The following table contains calculated values of the density of states near the Fermi level and change in volume per atom for 15 point defects in crystals that contain boron. The calculations were performed in VASP 6.6.1 with PBE.

| crystal | crystal structure | defect | DOS within 0.4 eV of the Fermi level (states/eV per atom) | change in volume (%) |
|---|---|---|---|---|
| ZrAlB4 | Pmmm | Ti-doped, +1% biaxial strain in the (001) plane, cell of 24 atoms | 0.2 | -0.7 |
| ScTaB4 | Pmmm | Hf-doped, cell of 24 atoms | 0.1 | 0.3 |
| FeNiB | Amm2 | Pd-doped, cell of 24 atoms | 0.8 | 2.5 |
| YB2C2 | P4/mbm | N-doped, cell of 30 atoms | 0.2 | -0.1 |
| ScRh3B | Pm-3m | 12.5% Ti | 0.5 | -0.5 |
| AlBSb2 | R3m | Ge-doped, cell of 28 atoms | 0.1 | 3.7 |
| Mg3FeB8 | Cmmm | Mn-doped, cell of 24 atoms | 0.3 | -2.2 |
| NiB | Cmcm | 12.5% Cu | 0.4 | 1.5 |
| TaAlB4 | Pmmm | Ga-doped, cell of 24 atoms | 0.2 | 1.6 |
| B13C2 | R-3m | Se-doped, cell of 30 atoms | 0.1 | 3.7 |
| Sc2Nb2BC | Cm | S-doped, cell of 24 atoms | 0.6 | 2.4 |
| Fe3CoB4 | Pm | 6.25% P | 0.8 | 2.3 |
| OsB2 | Pmmn | P-doped, cell of 24 atoms | 0.2 | 4.0 |
| YB2 | P6/mmm | C-doped, −1% biaxial strain in the (0001) plane, cell of 24 atoms | 0.3 | -0.2 |
| LaNiBN | P4/nmm | Fe-doped, cell of 32 atoms | 0.4 | -0.2 |

From these data, no systematic connection between change in volume per atom and density of states near the Fermi level can be identified. The largest change in volume per atom in the table belongs to P-doped OsB2 (4.0 %). The smallest belongs to Mn-doped Mg3FeB8 (-2.2 %).